This table lists 7 sheets that contain selenium with their layer spacing, work function, mean nearest-neighbour distance and band gap. All values were calculated with r2SCAN+rVV10 in the unnamed plane-wave code.

| crystal | form | layer spacing (Å) | work function (eV) | mean nearest-neighbour distance (Å) | band gap (eV) |
|---|---|---|---|---|---|
| Hf3SnSe8 | 2 layers | 6.269 | 6.1 | 2.6773 | 0.0 |
| TaSnSe4 | 2 layers | 6.111 | 5.4 | 2.6053 | 0.0 |
| TiNbSe | 2 layers | 9.866 | 4.4 | 2.6537 | 0.0 |
| Ti2TaSe6 | 2 layers | 6.171 | 5.2 | 2.5537 | 0.0 |
| CrSe2 | turned 180°, Se over Cr | 5.981 | 6.1 | 2.4862 | 0.0 |
| Bi3Se4 | 2 layers | 12.697 | 4.6 | 2.9008 | 0.0 |
| TaMoSe4 | 2 layers | 6.414 | 5.7 | 2.5506 | 0.0 |

A larger layer spacing usually goes with a larger mean nearest-neighbour distance in this table, with some exceptions. Against this tendency, TaMoSe4 has a larger layer spacing than TaSnSe4 (6.414 Å against 6.111 Å) but a smaller mean nearest-neighbour distance (2.5506 Å against 2.6053 Å). Of all entries, Bi3Se4 has the largest layer spacing (12.697 Å) and CrSe2 the smallest (5.981 Å).